Results for crystals that contain mercury: volume per atom, formation energy and density of states near the Fermi level

The following 12 crystals that contain mercury are shown with volume per atom, formation energy and density of states near the Fermi level. The calculations used PBE and were run in VASP.

```
crystal,volume per atom (Å³),formation energy (eV/atom),DOS within 0.2 eV of the Fermi level (states/eV per atom)
Hg3Bi2 (Pn-3m),36.03,0.222,0.62
Hg2PBr (P3m1),27.28,0.024,0.28
Ag3Hg3Sn2 (Pmm2),23.24,0.089,0.41
LiHg (WC type),20.59,-0.264,0.43
In2Hg3Pt3 (Pm),21.44,-0.102,0.42
Ti2HgO2 (P4mm),18.03,-1.586,0.82
ZnGaHgP2 (P2/m),19.42,0.108,0.35
HgPtAs2 (R3m),25.38,0.108,0.53
CdHgAsCl (P3m1),31.70,-0.273,0.16
AgAuHg2 (Heusler),20.39,0.091,0.32
Mg6HgSn (P4/mmm),22.14,-0.136,0.42
Ba3Hg3As2P (P-6),29.96,-0.649,0.42
```

- The volume per atom ranges from 18.03 Å³ for Ti2HgO2 to 36.03 Å³ for Hg3Bi2.
- Sorting these crystals by density of states near the Fermi level gives no clear order in volume per atom.
- The 3 crystals that contain arsenic have a mean volume per atom of 29.01 Å³. The rest average 23.17 Å³.